Crystals of space group P1 that contain oxygen, with calculated density, volume per atom and Young's modulus

The table listed the density, volume per atom and Young's modulus of 9 crystals of space group P1 that contain oxygen, calculated with SevenNet-l3i5 in SevenNet.

| crystal | density (g/cm³) | volume per atom (Å³) | Young's modulus (GPa) |
|---|---|---|---|
| SiGeSnO6 | 3.8 | 15.2 | 48.83 |
| ZrGe2S2O4 | 3.7 | 18.4 | 53.27 |
| AlInAg2O4 | 6.6 | 13.3 | 105.93 |
| Li4AlGa3O8 | 3.7 | 11.0 | 118.88 |
| Li4Al3GaO8 | 3.0 | 10.6 | 131.79 |
| Sc2TaNbO8 | 6.0 | 11.4 | 147.33 |
| Ti2TaVO8 | 5.6 | 11.2 | 191.94 |
| ScAl5WO12 | 4.9 | 9.8 | 193.54 |
| Al5GaWO12 | 5.3 | 9.5 | 235.12 |

The crystals with the higher Young's modulus generally had the smaller volume per atom. Compared with Li4AlGa3O8, Sc2TaNbO8 had a higher Young's modulus, 147.33 GPa against 118.88 GPa, but a larger volume per atom, 11.4 Å³ against 11.0 Å³, contrary to the tendency. The Young's modulus ranged from 48.83 GPa for SiGeSnO6 to 235.12 GPa for Al5GaWO12.